Below are the substitution energy, distance to the site's neighbours, density of states near the Fermi level and change in volume per atom for 9 copper-doped crystals. All values were calculated with r2SCAN+rVV10 using the unnamed plane-wave code.

| crystal | crystal structure | defect | substitution energy (eV) | mean distance to neighbours (Å) | DOS within 0.4 eV of the Fermi level (states/eV per atom) | change in volume (%) |
|---|---|---|---|---|---|---|
| SiTe2 | CdI2 type | Cu-doped, cell of 27 atoms | 0.127 | 2.695 | 0.39 | −1.275 |
| ZrAg5 | P4/mmm | Cu-doped, cell of 24 atoms | 0.237 | 2.900 | 0.47 | −1.139 |
| TiAg | P4/nmm | Cu-doped, cell of 32 atoms | 0.225 | 2.852 | 0.50 | −0.947 |
| Pd2Si | P-62m | Cu-doped, cell of 27 atoms | 0.888 | 2.431 | 0.17 | −0.728 |
| Al4RhRu3 | Im-3m | Cu-doped, cell of 32 atoms | 1.278 | 2.607 | 0.59 | −0.176 |
| RuSi | CsCl type | Cu-doped, cell of 32 atoms | 2.696 | 2.499 | 0.20 | −0.040 |
| AlNi | R-3m | Cu-doped, +1.6% biaxial strain in the (0001) plane, cell of 32 atoms | 0.511 | 2.647 | 0.44 | 0.501 |
| Co5NiS8 | F-43m | Cu-doped, cell of 56 atoms | 0.158 | 2.211 | 0.56 | 0.521 |
| ThNi2B2C | I4/mmm | Cu-doped, cell of 30 atoms | 0.730 | 2.159 | 0.48 | 0.602 |

Cu-doped ThNi2B2C has the largest change in volume per atom in the table, 0.602 %, and Cu-doped SiTe2 the smallest, −1.275 %. In most cases, a crystal with a larger distance to the site's neighbours has a smaller change in volume per atom. The tendency does not hold for Cu-doped AlNi and Cu-doped Pd2Si: Cu-doped AlNi has the larger distance to the site's neighbours, 2.647 Å against 2.431 Å, but a larger change in volume per atom, 0.501 % against −0.728 %.

Here the defects are treated as neutral, with their energies given for exchange of atoms with the pure elements.